Calculations with MACE-MPA-0 in MACE 0.3.16 gave the minimum optical phonon frequency and volume per atom listed here for 13 crystals with the cubic perovskite structure.

```
crystal	min. optical phonon at Γ (cm⁻¹)	volume per atom (Å³)
RuPbO3	-52.2	12.8
SrHfSe3	-53.0	28.0
ScAgO3	-317.6	12.9
KNiF3	130.9	13.5
TiBiO3	-188.7	12.5
CsHgCl3	37.2	31.6
SrRuO3	81.1	12.6
ZrCdO3	-182.3	14.3
KPbCl3	-53.1	37.1
NaSbO3	68.0	12.5
PbTiO3	-176.2	12.6
CsSnCl3	-58.4	35.6
BaSnO3	113.8	14.6
```

At nearly equal minimum optical phonon frequency, -52.2 cm⁻¹ for RuPbO3 and -53.1 cm⁻¹ for KPbCl3, the two crystals differ clearly in volume per atom, with 12.8 Å³ and 37.1 Å³. Here the volume per atom shows no consistent relation to the minimum optical phonon frequency. Of the crystals, 3 contain chlorine. Their mean volume per atom is 34.8 Å³, compared with 14.6 Å³ for the remainder.

Where the table gives a negative frequency, the mode is imaginary, and the structure in this form is therefore not stable.